**Formation energy, maximum atomic spin moment, lattice parameter a and degree of spin polarisation near the Fermi level of crystals of space group P4mm that contain ruthenium**

Below are formation energy, maximum atomic spin moment, lattice parameter a and degree of spin polarisation near the Fermi level of 7 crystals of space group P4mm that contain ruthenium, calculated with PBEsol using the unnamed plane-wave code.

| crystal | formation energy (eV/atom) | max. spin moment of an atom (μB) | a (Å) | degree of spin polarisation (%) |
|---|---|---|---|---|
| CoCuPtRu | 0.073 | 0.47 | 2.64 | 19.3 |
| Ni2Ru2SiGe | -0.292 | 0.57 | 3.50 | 21.7 |
| CoPtRhRu | 0.017 | 1.35 | 2.66 | 23.8 |
| CoNiPtRu | 0.032 | 1.06 | 2.62 | 26.3 |
| CoPtIrRu | 0.035 | 1.44 | 2.68 | 27.3 |
| AlCoCuRu | -0.074 | 1.06 | 2.91 | 38.5 |
| AlGaCo2Cu2Ru2 | -0.015 | 1.09 | 2.92 | 42.9 |

Crystals with a larger lattice parameter a mostly have a lower formation energy. An exception: CoCuPtRu has a larger lattice parameter a than CoNiPtRu (2.64 Å, 2.62 Å), and still its formation energy is higher (0.073 eV/atom, 0.032 eV/atom). At 3.50 Å, the lattice parameter a of Ni2Ru2SiGe is the largest here. The lattice parameter a of CoNiPtRu, 2.62 Å, is the smallest. For the 4 entries that contain platinum, the lattice parameter a averages 2.65 Å. The remaining ones average 3.11 Å.